**Computed band gap, formation energy and mean nearest-neighbour distance of crystals that contain oxygen**

Using the unnamed code with HSE06, we calculated the band gap, formation energy and mean nearest-neighbour distance of 15 crystals that contain oxygen. Here are the numbers. The mean atomic mass needs no calculation of this kind, since the formula fixes it.

| crystal | structure | band gap (eV) | formation energy (eV/atom) | mean nearest-neighbour distance (Å) | mean atomic mass (u) |
|---|---|---|---|---|---|
| ZnCd5O6 | P31m | 1.2 | -1.1064 | 2.10 | 60 |
| NaLi3C2O6 | P-3m1 | 5.1 | -1.7692 | 1.63 | 14 |
| HfSiO4 | F-43m | 6.3 | -3.1582 | 1.67 | 45 |
| TiSiO4 | F-43m | 5.9 | -3.0442 | 1.65 | 23 |
| K2TaNbO6 | R3m | 3.7 | -2.6648 | 2.08 | 45 |
| Li3AlGa2O6 | Cm | 2.8 | -2.1198 | 1.79 | 24 |
| ScInB2O6 | R-3 | 6.0 | -2.6658 | 1.53 | 28 |
| Zr4TiSn3O16 | Pmm2 | 3.6 | -2.7835 | 2.05 | 43 |
| NaLiCO3 | P6_3/mmc | 4.8 | -1.7257 | 1.66 | 15 |
| CdBiO3 | R3 | 1.9 | -0.9556 | 2.16 | 74 |
| BaSiO3 | cubic perovskite | 3.3 | -2.5616 | 2.04 | 43 |
| BaZrAl2O6 | R32 | 4.6 | -2.9762 | 1.99 | 38 |
| Ca2Ti2S5O | Fmm2 | 0.9 | -1.8650 | 2.32 | 35 |
| TaNbH2O6 | R3 | 3.9 | -1.9639 | 1.54 | 37 |
| Ba2CeRuO6 | Fm-3m | 0.0 | -2.5943 | 2.20 | 61 |

As a rule of thumb for this table, the larger the mean nearest-neighbour distance, the smaller the band gap, although the trend is not strict. For HfSiO4 against TaNbH2O6 it works the other way: the larger mean nearest-neighbour distance belongs to HfSiO4 (1.67 Å against 1.54 Å), but the band gap of HfSiO4 is larger (6.3 eV against 3.9 eV). The mean nearest-neighbour distance is largest for Ca2Ti2S5O (2.32 Å) and smallest for ScInB2O6 (1.53 Å).